Debye temperature and elastic constant C13 for a set of crystals of space group R3m that contain oxygen

We calculated the Debye temperature and elastic constant C13 of 10 crystals of space group R3m that contain oxygen with SevenNet-l3i5 in SevenNet 0.13.0 and give the results in the table. The mean atomic mass needs no calculation of the crystal. It is fixed by the chemical formula.

| crystal | mean atomic mass (u) | elastic Debye temperature (K) | C13 (GPa) |
|---|---|---|---|
| ZnCdO2 | 52.45 | 281 | 87.1 |
| CdCuO2 | 51.99 | 216 | 79.9 |
| ScInCdO4 | 48.03 | 358 | 86.5 |
| GaInFeO4 | 43.48 | 371 | 102.0 |
| MnGaInO4 | 43.35 | 380 | 107.9 |
| BaSrTi2O6 | 41.67 | 387 | 38.5 |
| Zn3Ga2O6 | 39.23 | 418 | 101.8 |
| ScGaCuO4 | 34.60 | 443 | 132.8 |
| ScZnAlO4 | 28.76 | 595 | 120.0 |
| Mg3AlGaO6 | 24.15 | 545 | 89.1 |

Crystals with a higher Debye temperature mostly have a lower mean atomic mass, though not in every case. This does not hold for ZnCdO2 against CdCuO2. With 281 K its Debye temperature is higher than the 216 K of CdCuO2, but its mean atomic mass is higher: 52.45 u compared with 51.99 u. The Debye temperature ranges from 216 K for CdCuO2 up to 595 K for ScZnAlO4.